## Results for crystals that contain aluminium: effective hole mass and minimum direct gap

Using PBEsol+D3(BJ) in SIESTA 5.4.2, we computed the effective hole mass and minimum direct gap of 8 crystals that contain aluminium. The table summarizes these results. All structures had been relaxed with PBE before these calculations. The mean atomic mass is not a computed result. It follows directly from the chemical formula.

```
crystal      structure  hole mass (mₑ)  mean atomic mass (u)  minimum direct gap (eV)
Al3GaInAs5         R3m           0.135                 64.01                      0.3
AlAgSeS             Cc           0.498                 61.47                      1.5
AlGa2In3P6          Cm           0.212                 58.06                      0.8
AlGa2In3N6          Cm           0.244                 49.58                      0.6
Al3Ga3As2P4       Pmm2           0.224                 46.99                      1.4
Al2Ga2AsP3        Fmm2           0.245                 45.16                      1.6
AlGaIn2O6        P-6m2           1.849                 42.23                      1.8
Al3GaIn2N6        P3m1           0.513                 38.70                      1.1
```

At 1.849 mₑ, AlGaIn2O6 shows the largest effective hole mass of the set. Al3GaInAs5 shows the smallest, with 0.135 mₑ. Crystals with a larger minimum direct gap tend to have a larger effective hole mass. The trend is not strict. Al2Ga2AsP3 and Al3GaIn2N6 run against this trend. Al2Ga2AsP3 has the larger minimum direct gap (1.6 eV against 1.1 eV). Yet its effective hole mass is smaller (0.245 mₑ against 0.513 mₑ).